### Crystals of space group P-3m1: calculated volume per atom, elastic constant C11 and elastic constant C44

Here I collect 7 crystals of space group P-3m1 and give their volume per atom, elastic constant C11 and elastic constant C44, each calculated with PBEsol using VASP.

| crystal | volume per atom (Å³) | C11 (GPa) | C44 (GPa) |
|---|---|---|---|
| Rb2GeF6 | 15.66 | 54.7 | 10 |
| Ti3Ni2 | 14.80 | 187.0 | 36 |
| MgPb2S3 | 22.92 | 100.0 | 46 |
| GdY2N3 | 14.51 | 330.1 | 124 |
| Na2PdC2 | 17.94 | 47.2 | 9 |
| Y2InN3 | 13.68 | 328.0 | 82 |
| Pb6SeS5 | 26.11 | 100.0 | 50 |

Crystals with a larger volume per atom mostly have a lower elastic constant C11. Pb6SeS5 and Na2PdC2 go against this: with 26.11 Å³ against 17.94 Å³, Pb6SeS5 has the larger volume per atom, while its elastic constant C11 (100.0 GPa) is higher than that of Na2PdC2 (47.2 GPa).